For 9 crystals that contain niobium, PBEsol+DMFT calculations in w2dynamics 1.1.5 on the bands of Quantum ESPRESSO 7.5 yield the maximum instantaneous d-shell moment and Sommerfeld coefficient shown in the table. The crystal structures come from an earlier relaxation with PBEsol. The calculations assume a paramagnet at 600 K. The mean atomic mass column reflects the formula of each crystal, not a computed value.

```
crystal,structure,max. instantaneous moment of a d shell (μB),Sommerfeld coefficient γ (mJ/(K²·mol of atoms)),mean atomic mass (u)
NbAs,WC type,1.73,0.4,83.91
NbO2,P4_2/mnm,1.44,1.4,41.63
Hf5NbC3,P31m,1.69,1.9,113.49
TiTaNbN3,Amm2,1.57,1.5,60.62
NbFe3,Cu3Au type,1.91,9.2,65.11
NbCo2,cubic Laves,1.75,4.3,70.26
HfNb3CN3,Pm-3m,1.62,1.3,63.91
Ti2NbCo4Ag,P2/m,1.75,4.1,66.53
NbN,WC type,1.57,0.1,53.46
```

- The maximum instantaneous d-shell moment ranges from 1.44 μB for NbO2 up to 1.91 μB for NbFe3.
- The maximum instantaneous d-shell moment and the Sommerfeld coefficient mostly increase together across the table.
- One exception is NbAs compared with TiTaNbN3. Its maximum instantaneous d-shell moment is larger (1.73 μB against 1.57 μB), while its Sommerfeld coefficient is smaller (0.4 mJ/(K²·mol of atoms) against 1.5 mJ/(K²·mol of atoms)).
- Averaged over the 3 crystals that contain nitrogen, the maximum instantaneous d-shell moment is 1.59 μB. The other crystals average 1.71 μB.